The table lists the lattice parameter a, maximum zone-centre phonon frequency without LO shift and minimum optical phonon frequency of 11 crystals of space group Pm-3m that contain boron, calculated with MACE-MPA-0 in MACE 0.3.16.

```
crystal  a (Å)  max. phonon at Γ, no LO shift (cm⁻¹)  min. optical phonon at Γ (cm⁻¹)
Ga3InB   4.488                                   344                           −34.54
Mg3InB   4.596                                   504                            77.72
BaB6     4.251                                  1110                           186.42
Sc3BBi   4.679                                   356                            91.28
LaB6     4.176                                  1246                           161.39
LaSc3B   4.836                                   225                           −64.12
PrB6     4.171                                  1245                            83.85
ThB6     4.104                                  1335                           130.84
CaB6     4.129                                  1257                            90.04
LaRh3B   4.281                                   413                           102.69
CeB6     4.118                                  1317                           190.85
```

The maximum zone-centre phonon frequency without LO shift is usually lower where the lattice parameter a is larger. Exceptions exist. One is Mg3InB, whose lattice parameter a of 4.596 Å is larger than the 4.488 Å of Ga3InB, while its maximum zone-centre phonon frequency without LO shift of 504 cm⁻¹ is higher than the 344 cm⁻¹ of Ga3InB. Values of lattice parameter a range from 4.104 Å for ThB6 to 4.836 Å for LaSc3B. The table reports phonon frequencies. Negative values correspond to imaginary frequencies and indicate that the structure cannot remain stable in this form.